Crystals of four elements compared by volume per atom, bulk modulus and Young's modulus

Here 11 crystals of four elements appear with their volume per atom, bulk modulus and Young's modulus, each computed with MACE-MPA-0 using MACE 0.3.16.

| crystal | volume per atom (Å³) | bulk modulus (GPa) | Young's modulus (GPa) |
|---|---|---|---|
| MnFe2PtB4 (Pm) | 8.63 | 252.23 | 224.7 |
| NaYBiI (P4/mmm) | 32.92 | 35.78 | 45.8 |
| Zn2AlGa3O8 (R-3m) | 10.56 | 169.71 | 200.7 |
| Al2NiAgRu (I4mm) | 14.33 | 104.42 | 103.7 |
| Zn5CdSeS5 (P3m1) | 21.76 | 62.81 | 70.5 |
| FeCo2WP2 (Pmn2_1) | 11.43 | 209.32 | 249.9 |
| ScInAg2O4 (P-3m1) | 14.86 | 107.40 | 92.6 |
| Ta2Nb4C3N3 (Pc) | 11.34 | 323.38 | 300.7 |
| HfTi3VN5 (Cm) | 9.87 | 243.94 | 344.6 |
| LaY5Nb2O14 (C2/m) | 13.78 | 132.88 | 177.7 |
| Zn6CdTe5Se2 (R3m) | 28.97 | 45.00 | 50.4 |

The Young's modulus ranges from 45.8 GPa for NaYBiI to 344.6 GPa for HfTi3VN5. In most pairs of crystals, the one with the higher Young's modulus also has the higher bulk modulus. Al2NiAgRu breaks the pattern relative to ScInAg2O4. Its Young's modulus is higher (103.7 GPa against 92.6 GPa), and still its bulk modulus is lower (104.42 GPa against 107.40 GPa).